**Elastic constant C13 and shear modulus across crystals of space group R-3m, computed values**

Each of the 14 crystals of space group R-3m in the table was calculated with rigid-ion Morse in LAMMPS 22 Jul 2025, and the columns give the elastic constant C13 and shear modulus that came out.

| crystal | C13 (GPa) | shear modulus (GPa) |
|---|---|---|
| Zr3GeO8 | 236.22 | 129.67 |
| Zr4GeO10 | 234.56 | 137.00 |
| ZrTiO4 | 222.07 | 99.00 |
| Mg2ScAl3O8 | 122.02 | 78.77 |
| Zn2Ni3O5 | 112.65 | 114.99 |
| Mg2Sc3AlO8 | 108.99 | 72.60 |
| MgZn4O5 | 106.14 | 110.92 |
| Mg3ZnGe2O8 | 102.37 | 86.42 |
| Mg4Zn3O7 | 102.15 | 105.80 |
| CaZn3O4 | 100.62 | 87.42 |
| Mg4MnO5 | 93.90 | 94.92 |
| Ca3Zn2O5 | 93.69 | 57.07 |
| SrMgO2 | 72.31 | 44.96 |
| SrCaO2 | 70.96 | 51.99 |

If you compare two crystals from the table, the one with the higher elastic constant C13 usually also has the higher shear modulus. The tendency does not hold for Mg2ScAl3O8 and Mg4Zn3O7. The elastic constant C13 of Mg2ScAl3O8 is higher, 122.02 GPa compared with 102.15 GPa, but its shear modulus, 78.77 GPa, is lower than that of Mg4Zn3O7, 105.80 GPa. With nearly equal elastic constant C13 (93.90 GPa and 93.69 GPa), Mg4MnO5 and Ca3Zn2O5 still end up with quite different values of the shear modulus, 94.92 GPa and 57.07 GPa. A word of caution: whether each of these crystals can be made is not something these calculations show. Some exist only on paper.